# Crystals of space group P4/mmm: densities of states near the Fermi level

This table gives calculated densities of states near the Fermi level of 12 crystals of space group P4/mmm. The calculations were done with PBE in CP2K. The mean atomic mass needs no calculation, since it follows from each formula.

| crystal | mean atomic mass (u) | DOS within 0.2 eV of the Fermi level (states/eV per atom) |
|---|---|---|
| PdRh | 104.66 | 1.893 |
| Ti2CuPt | 88.59 | 1.237 |
| YSc2AlO6 | 30.18 | 0.825 |
| V2CN | 31.98 | 0.667 |
| Ni2AuSn | 108.27 | 0.630 |
| HfAlC2 | 57.37 | 0.587 |
| TaVN2 | 64.98 | 0.584 |
| ZnCdCu2O4 | 46.11 | 0.491 |
| InPt5Si | 159.76 | 0.454 |
| LiNb2BiO6 | 49.77 | 0.395 |
| CoWSi4 | 59.19 | 0.289 |
| MgInHC | 38.04 | 0.123 |

No consistent trend connects the mean atomic masses to the densities of states near the Fermi level in this set.